Here you will find calculated values of the volume per atom and formation energy for 14 crystals that contain silicon. The calculations were done with SevenNet-0 in SevenNet 0.13.0. The column with the mean atomic mass is derived from the formula of each crystal rather than calculated.

\begin{tabular}{lrrrr}
\hline
crystal & structure & mean atomic mass (u) & volume per atom (Å³) & formation energy (eV/atom) \\
\hline
Si3SnO8 & Immm & 27.6 & 9.17 & -2.28 \\
AlCu4Si & P-6m2 & 51.5 & 12.52 & -0.09 \\
Si7C3 & Imm2 & 23.3 & 13.51 & 0.16 \\
Cd2SiSnN4 & Pc & 53.5 & 14.16 & -0.15 \\
CoPtSiGe & Pmn2\_1 & 88.7 & 14.24 & -0.49 \\
Hf3Co3SiGe2 & P-6 & 98.4 & 14.99 & -0.71 \\
SiO2 & P4\_12\_12 & 20.0 & 15.36 & -2.85 \\
PtIrSiGe & Pmn2\_1 & 122.0 & 15.63 & -0.59 \\
HfTaSi4 & Pmma & 78.6 & 15.75 & -0.51 \\
Ti2Si3Sn2C3 & R3m & 45.3 & 15.88 & 0.26 \\
LuRu2Si2 & I4/mmm & 86.7 & 16.42 & -0.91 \\
Si9Ge & R3m & 32.5 & 20.68 & 0.00 \\
YSi & CsCl type & 58.5 & 22.38 & -0.61 \\
Si5Ge6Sn & Pmm2 & 57.9 & 22.90 & 0.01 \\
\hline
\end{tabular}

Of all crystals in the table, Ti2Si3Sn2C3 has the highest formation energy (0.26 eV/atom) and SiO2 the lowest (−2.85 eV/atom). There is no clear connection between the formation energy and the mean atomic mass among these crystals.